Computed values of maximum gap near the Fermi level, change in volume per atom and distance to the site's neighbours for point defects in crystals that contain aluminium

The table lists the maximum gap near the Fermi level, change in volume per atom and distance to the site's neighbours of 10 point defects in crystals that contain aluminium, all calculated with PBEsol in VASP 6.6.1.

| crystal | crystal structure | defect | max. gap near the Fermi level (eV) | change in volume (%) | mean distance to neighbours (Å) |
|---|---|---|---|---|---|
| InAlN2 | R3m | S-doped, cell of 28 atoms | 0.7 | 4.431 | 2.374 |
| ScAl2GaO6 | P-3m1 | 4.17% Cl | 3.0 | 4.400 | 2.322 |
| Al2AsP | R3m | Sn-doped, cell of 28 atoms | 1.3 | 1.572 | 2.593 |
| AlAgS2 | I-42d | Se-doped, cell of 32 atoms | 1.8 | 0.926 | 2.498 |
| GaAlN2 | P3m1 | 11.1% Si | 2.2 | 0.535 | 1.789 |
| Al4In4AsP7 | P2 | S-doped, cell of 32 atoms | 1.2 | 0.273 | 2.532 |
| AlIn3As2P2 | Cmm2 | S-doped, cell of 32 atoms | 0.5 | 0.229 | 2.587 |
| AlGaO3 | R-3 | 25% Si | 3.5 | -0.754 | 1.832 |
| AlGa5P6 | Cm | 20% Si | 1.3 | -1.648 | 2.276 |
| YAlO3 | R32 | 12.5% Ti | 3.2 | -2.097 | 2.062 |

No crystal in the table had a maximum gap near the Fermi level above that of AlGaO3 with 25% Si, which was 3.5 eV, or below that of S-doped AlIn3As2P2, which was 0.5 eV. Crystals with a larger maximum gap near the Fermi level mostly had a smaller distance to the site's neighbours.

One counterexample was Sn-doped Al2AsP, whose maximum gap near the Fermi level of 1.3 eV was larger than that of S-doped InAlN2, at 0.7 eV. Its distance to the site's neighbours, 2.593 Å, was nevertheless larger than the 2.374 Å found for S-doped InAlN2. Averaged over the 3 crystals that contain oxygen, the maximum gap near the Fermi level was 3.2 eV. For the rest it was 1.3 eV.